Computed maximum zone-centre phonon frequency without LO shift, volume per atom and minimum optical phonon frequency of crystals of three elements

We report the maximum zone-centre phonon frequency without LO shift, volume per atom and minimum optical phonon frequency of 14 crystals of three elements. All values were computed with PBE in GPAW.

```
crystal                max. phonon at Γ, no LO shift (cm⁻¹)  volume per atom (Å³)  min. optical phonon at Γ (cm⁻¹)
NaAuSe (P4/nmm)                                       157.1                 22.20                              -86
TiBrCl (P4/nmm)                                       221.3                 22.56                              -27
AlAgSe2 (I-42d)                                       344.1                 25.28                               28
MgHgSe2 (R3m)                                         260.1                 28.80                               34
GaInAs2 (R3m)                                         239.8                 26.69                               49
KMgBi (P4/nmm)                                        242.2                 34.38                               53
In2BP3 (I-4m2)                                        596.2                 20.71                               54
GeSnSe2 (R3m)                                         173.9                 25.65                               57
Zr3GeO8 (Cmmm)                                        758.0                 12.16                               72
LiAg2Sb (Heusler)                                     223.5                 19.37                               76
GaB2P3 (P3m1)                                         740.8                 14.69                              103
Al3AsP2 (Imm2)                                        423.5                 21.77                              111
Fe2CoNi (P4/mmm)                                      251.9                 11.60                              174
TiFeSb (half-Heusler)                                 247.9                 17.65                              209
```

A larger volume per atom usually goes with a lower minimum optical phonon frequency in this set. An exception appears for KMgBi and NaAuSe. Their volumes per atom are 34.38 Å³ and 22.20 Å³, so the volume per atom of KMgBi is larger. Their minimum optical phonon frequencies are 53 cm⁻¹ and -86 cm⁻¹, so the minimum optical phonon frequency of KMgBi is higher. Among these crystals, the volume per atom is largest for KMgBi (34.38 Å³). It is smallest for Fe2CoNi (11.60 Å³). With PBE, volumes tend to come out slightly larger than measured, and densities slightly too low. In the table, imaginary phonon frequencies are listed as negative values. Their presence shows that the structure is unstable as given.